Values of formation energy and effective hole mass for crystals of four elements

Listed are 7 crystals of four elements with their formation energy and effective hole mass, each calculated with PBEsol in VASP.

```json
[
  {"crystal": "Sr2ScNbO6", "structure": "I4/m", "formation energy (eV/atom)": -3.2559, "hole mass (mₑ)": 2.201},
  {"crystal": "LiLaTa2O7", "structure": "I-4m2", "formation energy (eV/atom)": -3.0146, "hole mass (mₑ)": 1.479},
  {"crystal": "K4TaGaCl12", "structure": "R-3m", "formation energy (eV/atom)": -1.6310, "hole mass (mₑ)": 2.118},
  {"crystal": "ZnCd5Se4S2", "structure": "P3m1", "formation energy (eV/atom)": -0.5811, "hole mass (mₑ)": 0.233},
  {"crystal": "ZnIn2TeSe3", "structure": "Cm", "formation energy (eV/atom)": -0.4913, "hole mass (mₑ)": 0.185},
  {"crystal": "AlGa3TlP5", "structure": "R3m", "formation energy (eV/atom)": -0.2797, "hole mass (mₑ)": 0.216},
  {"crystal": "K3Na3Cu6As4", "structure": "Cm", "formation energy (eV/atom)": -0.2441, "hole mass (mₑ)": 0.509}
]
```

A larger effective hole mass mostly goes with a lower formation energy. An exception is K3Na3Cu6As4: its effective hole mass is larger than that of ZnIn2TeSe3 (0.509 mₑ against 0.185 mₑ), yet its formation energy is higher (-0.2441 eV/atom against -0.4913 eV/atom).

Calculations of this kind do not show whether all of these crystals can be made, and some exist only on paper.